The table contains 10 films that contain niobium. For each crystal it shows the surface energy, density of states near the Fermi level and work function, calculated with PBE in Quantum ESPRESSO.

```
crystal         crystal structure    film  surface energy (J/m²)  DOS within 0.2 eV of the Fermi level (states/eV per atom)  work function (eV)
NbMo(100)                    Cmmm   9.7 Å                    3.1                                                      1.317                 3.8
NbWMo(010)                   Fmm2  11.4 Å                    2.8                                                      0.829                 4.6
NbWMoC3(010)                 Amm2   4.4 Å                    3.1                                                      0.711                 4.1
Ta5NbC6(010)                 C2/m   4.8 Å                    3.4                                                      0.668                 4.2
TaNbC2(11-20)               P-6m2   7.8 Å                    3.4                                                      0.665                 4.2
Nb2SiC(110)                P4/mmm   7.3 Å                    0.4                                                      0.624                 4.3
TaNbAl6(010)                 C2/m   7.7 Å                    2.0                                                      0.574                 4.3
Nb2CN(11-20)                 P3m1   6.6 Å                    1.4                                                      0.555                 3.7
NbMoAs4(100)                 C2/m  12.6 Å                    0.2                                                      0.447                 4.7
Sr2TiNbO6(100)               I4/m   5.6 Å                    1.0                                                      0.437                 2.9
```

Crystals with a higher density of states near the Fermi level mostly have a higher surface energy as well. This is a tendency, not a strict rule. The tendency does not hold for NbWMo(010) and TaNbC2(11-20). For NbWMo(010), the density of states near the Fermi level is 0.829 states/eV per atom and the surface energy is 2.8 J/m². For TaNbC2(11-20), they are 0.665 states/eV per atom and 3.4 J/m². So NbWMo(010) has the higher density of states near the Fermi level but the lower surface energy.